**Computed change in volume per atom, gap between filled and empty levels and substitution energy for a set of selenium-doped crystals**

Calculated values (r2SCAN+D4, the unnamed code) of the change in volume per atom, gap between filled and empty levels and substitution energy are tabulated for 10 selenium-doped crystals.

```
crystal,crystal structure,defect,change in volume (%),gap between filled and empty levels (eV),substitution energy (eV)
CuInS2,I-42d,"Se-doped, cell of 32 atoms",2.5,0.00,2.440
InN,wurtzite,"Se-doped, cell of 48 atoms",0.2,0.00,4.549
Al4SbAs2P,P-42m,"Se-doped, cell of 64 atoms",0.3,0.00,0.520
Zn2In2S5,R3m,"Se-doped, cell of 36 atoms",0.6,0.38,0.420
Ag3AsS4,Pmn2_1,"Se-doped, cell of 32 atoms",0.7,0.93,0.239
In2S3,R-3c,"Se-doped, cell of 40 atoms",0.7,1.00,0.372
ZnO,rock salt,"Se-doped, cell of 54 atoms",3.3,1.20,4.512
AlAgO2,R-3m,"Se-doped, cell of 52 atoms",3.4,1.73,5.431
Ca2Ga2O5,Ima2,"Se-doped, cell of 36 atoms",9.0,2.57,5.349
ZnAl2O4,spinel,"Se-doped, cell of 28 atoms",6.0,2.94,6.609
```

- Where the gap between filled and empty levels is larger, the change in volume per atom is mostly larger too.
- Se-doped Zn2In2S5 and Se-doped CuInS2 run against this. Se-doped Zn2In2S5 has the larger gap between filled and empty levels (0.38 eV against 0.00 eV), but its change in volume per atom, 0.6 %, is smaller than the 2.5 % of Se-doped CuInS2.
- The change in volume per atom ranges from 0.2 % for Se-doped InN to 9.0 % for Se-doped Ca2Ga2O5.

The defects are neutral, and their energies are for atoms exchanged with the pure elements.